**Computed formation energy and mean nearest-neighbour distance of selected crystals that contain indium**

Below are the formation energy and mean nearest-neighbour distance of 11 crystals that contain indium, each obtained from an r2SCAN calculation in VASP 6.6.1.

| crystal | formation energy (eV/atom) | mean nearest-neighbour distance (Å) |
|---|---|---|
| Ga2InN3 (C222) | -0.44 | 1.9942 |
| GaIn4N5 (R3m) | -0.18 | 2.0955 |
| InAu2BSe4 (I-4) | -0.17 | 2.2851 |
| In5As4P (Cm) | -0.39 | 2.6113 |
| In4BiP3 (P-43m) | -0.22 | 2.6258 |
| AlIn7Sb7As (Pm) | -0.25 | 2.7502 |
| GaInTe3 (P6_3/mmc) | -0.18 | 2.8350 |
| InAlSb2 (C222) | 0.02 | 2.8785 |
| In2Bi3Sb (P-6m2) | 0.11 | 3.2379 |
| MgIn3 (Cu3Au type) | -0.06 | 3.2460 |
| In5Hg (P-6m2) | 0.02 | 3.3169 |

Where the mean nearest-neighbour distance is larger, the formation energy is usually higher too. One case against the trend: for AlIn7Sb7As the mean nearest-neighbour distance is 2.7502 Å and the formation energy is -0.25 eV/atom, for InAu2BSe4 the mean nearest-neighbour distance is 2.2851 Å and the formation energy is -0.17 eV/atom. The larger mean nearest-neighbour distance here comes with the lower formation energy. Mean formation energy: -0.04 eV/atom for the 3 crystals that contain antimony, -0.20 eV/atom for the rest. In2Bi3Sb has the highest formation energy in the table (0.11 eV/atom), and Ga2InN3 has the lowest formation energy (-0.44 eV/atom).